The table below lists the band gap and mean nearest-neighbour distance of 10 crystals that contain scandium, all calculated with HSE06 in the unnamed code.

```
crystal            band gap (eV)  mean nearest-neighbour distance (Å)
ScAl3N4 (Amm2)               4.4                                1.896
Sc3AlN4 (Amm2)               3.5                                1.995
Sc3GaInN5 (Imm2)             2.3                                2.190
ScInN2 (P-6m2)               1.2                                2.152
ScInSe2 (R3m)                0.5                                2.852
Sc3N2 (R-3m)                 0.0                                2.200
MgScAu2 (Heusler)            0.0                                2.887
ScHfSb (P4/nmm)              0.0                                2.950
ScTiN2 (R-3m)                0.0                                2.146
ScZrN2 (R-3m)                0.0                                2.261
```

Crystals with a larger mean nearest-neighbour distance tend to have a smaller band gap, though there are exceptions. Exceptions exist. For ScInSe2, the mean nearest-neighbour distance is 2.852 Å and the band gap 0.5 eV, for ScTiN2 they are 2.146 Å and 0.0 eV, so the mean nearest-neighbour distance of ScInSe2 is larger while its band gap is larger. A mean band gap of 1.6 eV applies to the 7 crystals that contain nitrogen, against 0.2 eV for all other entries.